**Crystals of three elements: net spin moment per atom and mean nearest-neighbour distance**

We calculated the net spin moment per atom and mean nearest-neighbour distance of 9 crystals of three elements with rev-vdW-DF2 in VASP, and the table summarizes the results.

```
crystal            net moment per atom (μB)  mean nearest-neighbour distance (Å)
CrPI (R3m)                             0.67                                2.500
CoRu2Sn (Heusler)                      0.60                                2.661
FeBi2Se4 (R-3m)                        0.57                                2.770
NbMnCl6 (P-31m)                        0.50                                2.426
VBiCl (P3m1)                           0.39                                2.562
VMoSe4 (P-6m2)                         0.14                                2.516
Cr2PCl (P4mm)                          0.00                                2.336
FeH2O2 (C2/m)                          0.00                                1.210
CrClO (P2/c)                           0.00                                2.083
```

- The mean nearest-neighbour distance and the net spin moment per atom tend to go together in this table: a larger mean nearest-neighbour distance usually comes with a larger net spin moment per atom.
- Compare FeBi2Se4 with CrPI. Although FeBi2Se4 has the larger mean nearest-neighbour distance (2.770 Å versus 2.500 Å), its net spin moment per atom of 0.57 μB is smaller than the 0.67 μB of CrPI.
- Another exception is found for VMoSe4 and NbMnCl6. With 2.516 Å, VMoSe4 has a larger mean nearest-neighbour distance than NbMnCl6 with 2.426 Å, while the net spin moment per atom of VMoSe4 (0.14 μB) is smaller than that of NbMnCl6 (0.50 μB).
- CrPI and VMoSe4 have nearly the same mean nearest-neighbour distance (2.500 Å and 2.516 Å) but clearly different net spin moments per atom: 0.67 μB and 0.14 μB.